Table of minimum optical phonon frequency and lattice parameter a for crystals of space group R-3 that contain fluorine

This entry collects minimum optical phonon frequency and lattice parameter a of 10 crystals of space group R-3 that contain fluorine, each obtained with PBEsol in Quantum ESPRESSO 7.5.

| crystal | min. optical phonon at Γ (cm⁻¹) | a (Å) |
|---|---|---|
| LiNbF6 | 12.80 | 5.5376 |
| CdPdF6 | 115.25 | 5.1179 |
| RbAsF6 | 40.14 | 7.6031 |
| CdPtF6 | 112.91 | 5.1326 |
| CsSbF6 | 49.57 | 7.9606 |
| NaAsF6 | 61.16 | 5.3824 |
| CdSnF6 | 97.48 | 5.3711 |
| RbSbF6 | 55.69 | 7.7202 |
| ZnPdF6 | 133.88 | 4.9918 |
| CsNbF6 | 37.28 | 7.9744 |

Crystals with a larger lattice parameter a mostly have a lower minimum optical phonon frequency, though not without exception. Compare CsSbF6 with LiNbF6: the lattice parameter a is 7.9606 Å against 5.5376 Å, while the minimum optical phonon frequency is 49.57 cm⁻¹ against 12.80 cm⁻¹, so the minimum optical phonon frequency of CsSbF6 is higher despite its larger lattice parameter a. The minimum optical phonon frequency of ZnPdF6, 133.88 cm⁻¹, is the highest minimum optical phonon frequency listed, while that of LiNbF6, 12.80 cm⁻¹, is the lowest minimum optical phonon frequency. The 3 crystals that contain cadmium have a mean minimum optical phonon frequency of 108.55 cm⁻¹, the others one of 55.79 cm⁻¹.